# Calculated minimum direct gap, ionisation energy and electron affinity for films that contain caesium

Listed are 11 films that contain caesium with their minimum direct gap, ionisation energy and electron affinity, all calculated with PBE0@PBE as implemented in GPAW. Structures used here come from an earlier relaxation with r2SCAN.

```
crystal         crystal structure    film  minimum direct gap (eV)  ionisation energy (eV)  electron affinity (eV)
CsCdBr3(10-10)           P6_3/mmc  13.2 Å                    4.946                    6.96                     2.0
Cs2TeI6(111)                Fm-3m  13.4 Å                    2.869                    6.54                     3.8
CsBaI3(010)                  Pnma   5.2 Å                    5.752                    7.48                     1.7
Cs2SnBr6(111)               Fm-3m   6.2 Å                    3.696                    7.54                     3.9
CsCSN(100)                   Pnma   7.9 Å                    5.820                    6.56                     0.8
Cs2PtF6(110)                Fm-3m  12.7 Å                    5.384                    8.49                     3.1
Cs2TeCl6(111)               Fm-3m   6.0 Å                    4.535                    6.90                     2.6
Cs3AlF6(110)                Fm-3m   6.5 Å                    7.514                    8.36                     0.9
Cs2O(11-20)                  R-3m   6.2 Å                    2.776                    3.79                     1.0
CsClO4(001)                 F-43m   4.0 Å                    7.858                    8.57                     0.7
CsCaBr3(10-10)           P6_3/mmc   6.7 Å                    6.632                    7.36                     0.7
```

The minimum direct gaps span 2.776 eV (Cs2O(11-20)) to 7.858 eV (CsClO4(001)). Crystals with a larger minimum direct gap mostly have a smaller electron affinity, though not without exception. The tendency does not hold for Cs2PtF6(110) and Cs2O(11-20). With a larger minimum direct gap (5.384 eV against 2.776 eV), Cs2PtF6(110) still has a larger electron affinity (3.1 eV against 1.0 eV).